Calculations with MACE-MPA-0 in MACE 0.3.16 give the defect formation energy, maximum shift of a host atom and outward shift of the neighbours of the 7 point defects in crystals that contain tin shown in the table.

| crystal | crystal structure | defect | defect formation energy (eV) | max. shift of a host atom (Å) | mean outward shift of neighbours (Å) |
|---|---|---|---|---|---|
| LiLaSnP2 | Pmmm | Sn vacancy, cell of 29 atoms | -0.394 | 0.271 | -0.207 |
| Si3Sn | P-4m2 | Si-on-Sn antisite, +1.6% biaxial strain in the (001) plane, cell of 32 atoms | 0.320 | 0.173 | -0.173 |
| SnSe | rock salt | Sn vacancy, cell of 31 atoms | 0.704 | 0.057 | 0.034 |
| SiGe2Sn | Cm | Ge-on-Si antisite (site 3 of 3), cell of 24 atoms | -0.122 | 0.059 | 0.052 |
| Cd2Sn3O8 | C2/m | Cd-on-Sn antisite (site 2 of 2), cell of 26 atoms | 4.724 | 0.163 | 0.142 |
| SiSn3O8 | Immm | O vacancy (next to 1 Si), cell of 35 atoms | 3.896 | 0.787 | 0.241 |
| SnC | P6_3mc | Sn-on-C antisite (site 1 of 3), cell of 36 atoms | 3.346 | 0.486 | 0.429 |

Of all entries, the Cd-on-Sn antisite in Cd2Sn3O8 has the highest defect formation energy (4.724 eV) and the Sn vacancy in LiLaSnP2 the lowest (-0.394 eV). Crystals with a larger outward shift of the neighbours tend to have a higher defect formation energy as well. An exception: the Sn-on-C antisite in SnC has a larger outward shift of the neighbours than the Cd-on-Sn antisite in Cd2Sn3O8 (0.429 Å and 0.142 Å), but the defect formation energy of the Sn-on-C antisite in SnC, 3.346 eV, is lower than that of the Cd-on-Sn antisite in Cd2Sn3O8, 4.724 eV.